### Listing of Fermi velocity and density of states near the Fermi level for crystals of the CsCl type

The table lists Fermi velocity and density of states near the Fermi level for 11 crystals of the CsCl type, calculated with r2SCAN in GPAW. These calculations use structures relaxed earlier with PBEsol.

| crystal | mean Fermi velocity (×10⁵ m/s) | DOS within 0.2 eV of the Fermi level (states/eV per atom) |
|---|---|---|
| TiCo | 4.4 | 0.6 |
| YTl | 4.1 | 0.6 |
| MgAg | 13.3 | 0.3 |
| LaTl | 3.1 | 0.8 |
| InBi | 12.2 | 0.5 |
| BaIn | 5.8 | 0.7 |
| NiGe | 6.9 | 0.4 |
| GaNi | 7.2 | 0.4 |
| NbRu | 3.6 | 1.5 |
| AlRu | 5.8 | 0.8 |
| HfCo | 5.9 | 0.4 |

The density of states near the Fermi level ranges from 0.3 states/eV per atom for MgAg to 1.5 states/eV per atom for NbRu. A higher density of states near the Fermi level mostly comes with a lower Fermi velocity. Compare AlRu with YTl: the density of states near the Fermi level of AlRu is higher at 0.8 states/eV per atom (against 0.6 states/eV per atom), but its Fermi velocity of 5.8 ×10⁵ m/s is higher than the 4.1 ×10⁵ m/s of YTl.